## Volume per atom and net spin moment per atom across crystals that contain carbon

We calculate the volume per atom and net spin moment per atom of 9 crystals that contain carbon with PBE in VASP and collect the values in the table below. The mean atomic mass does not come from the calculations. It follows from the formula.

| crystal | structure | mean atomic mass (u) | volume per atom (Å³) | net moment per atom (μB) |
|---|---|---|---|---|
| GdB5C | P4mm | 32 | 9.5 | 0.94 |
| Fe9Ni3C5 | P-62m | 43 | 9.1 | 0.88 |
| FeCoC2 | Pmc2_1 | 35 | 8.1 | 0.72 |
| Zn3Co20C6 | Fm-3m | 50 | 9.6 | 0.58 |
| Zr4Mn2C | Fd-3m | 70 | 17.1 | 0.46 |
| LaMn4C4 | P4_2/n | 45 | 10.2 | 0.10 |
| V3Cr6Co3C2 | Imm2 | 48 | 10.9 | 0.00 |
| NiMo3C3 | Cmcm | 55 | 10.4 | 0.00 |
| Mn2Pt3C | P4_332 | 118 | 13.4 | 0.00 |

The table shows a tendency for the volume per atom to decrease as the net spin moment per atom increases. Compare Zr4Mn2C with NiMo3C3: Zr4Mn2C has the larger net spin moment per atom (0.46 μB versus 0.00 μB) but the larger volume per atom (17.1 Å³ versus 10.4 Å³).